Computed density of states near the Fermi level and Fermi velocity across crystals that contain platinum

Runs with PBEsol in VASP 6.6.1 give the density of states near the Fermi level and Fermi velocity of 9 crystals that contain platinum shown below.

```
crystal      structure  DOS within 0.2 eV of the Fermi level (states/eV per atom)  mean Fermi velocity (×10⁵ m/s)
NiPtRh2           P3m1                                                      1.925                            2.60
MnFe2Pt         I4/mmm                                                      0.885                            3.46
MnPt              R-3m                                                      1.014                            3.67
FePt           WC type                                                      0.766                            4.08
PtRhIr2         P4/mmm                                                      1.216                            4.21
Al2PtRh           C2/m                                                      0.571                            5.20
LaCdCuPt         F-43m                                                      0.482                            5.97
AgAu2Pt          F-43m                                                      0.324                            9.08
Ga2Pt     antifluorite                                                      0.385                           10.50
```

A higher Fermi velocity mostly comes with a lower density of states near the Fermi level. Compare PtRhIr2 with MnFe2Pt: the Fermi velocity of PtRhIr2 is higher at 4.21 ×10⁵ m/s (against 3.46 ×10⁵ m/s), but its density of states near the Fermi level of 1.216 states/eV per atom is higher than the 0.885 states/eV per atom of MnFe2Pt.